# Crystals of space group I422: bulk modulus, formation energy and shear modulus

We calculate the bulk modulus, formation energy and shear modulus of 16 crystals of space group I422 with MACE-MPA-0, using MACE, and collect the values in the table below. Unlike the other values, the mean atomic mass follows from the formula and requires no calculation.

```
crystal,bulk modulus (GPa),formation energy (eV/atom),mean atomic mass (u),shear modulus (GPa)
AuRhBi4,71.04,-0.035,189.30,10.06
AgAuPb4,45.68,-0.035,188.94,10.16
LiIn4Cu,41.94,-0.073,88.29,10.56
In4CuAg,53.70,-0.004,105.12,11.94
In4CuAu,60.36,-0.083,119.97,13.02
In4NiAg,58.96,-0.036,104.31,16.22
Zr4CoAg,112.58,-0.059,88.62,16.93
Zr4CoCu,112.48,-0.175,81.23,22.30
In4NiCu,68.42,-0.064,96.92,23.83
Zr4CoAu,127.14,-0.284,103.47,24.10
Al4CuAg,92.56,-0.024,46.56,25.50
SrCaO4,94.01,-1.949,31.95,31.59
ZnAl4Ni,107.72,-0.217,38.67,41.68
Al4CuRu,106.58,-0.390,45.42,50.02
Ta4NiRu,230.39,-0.200,147.26,63.63
Co10B4TeC,237.76,-0.070,48.26,78.78
```

Crystals with a higher bulk modulus tend to have a higher shear modulus as well, though the relation is not strict. An exception is Zr4CoAg: its bulk modulus of 112.58 GPa is higher than that of Al4CuAg (92.56 GPa), while its shear modulus of 16.93 GPa is lower than that of Al4CuAg (25.50 GPa). Of the crystals in the table, 5 contain indium. Their mean shear modulus is 15.11 GPa, that of the others 34.07 GPa.